Calculated minimum direct gaps of crystals with the cubic perovskite structure

The following values of minimum direct gaps were calculated for 16 crystals with the cubic perovskite structure with G0W0@PBE, using VASP. The crystal structures had been relaxed beforehand with r2SCAN. Unlike the other columns, the mean atomic mass follows directly from the formula.

| crystal | mean atomic mass (u) | minimum direct gap (eV) |
|---|---|---|
| MgZrO3 | 33 | 2.0 |
| YAlO3 | 33 | 5.3 |
| CaZrO3 | 36 | 5.3 |
| SrTiO3 | 37 | 3.6 |
| LaAlO3 | 43 | 5.0 |
| SrZrO3 | 45 | 5.3 |
| BaTiO3 | 47 | 3.2 |
| AgNbO3 | 50 | 2.8 |
| CsZnF3 | 51 | 7.5 |
| KTaO3 | 54 | 3.9 |
| CsCdF3 | 60 | 7.4 |
| CsZnCl3 | 61 | 3.3 |
| CsCdCl3 | 70 | 4.2 |
| CsHgF3 | 78 | 4.8 |
| CsPbBr3 | 116 | 2.7 |
| CsPbI3 | 144 | 2.2 |

Of the crystals listed, CsZnF3 has the largest minimum direct gap (7.5 eV) and MgZrO3 the smallest minimum direct gap (2.0 eV). The mean atomic mass varies without clear dependence on the minimum direct gap in this table. The 3 crystals that contain fluorine have a mean minimum direct gap of 6.6 eV, the others one of 3.8 eV.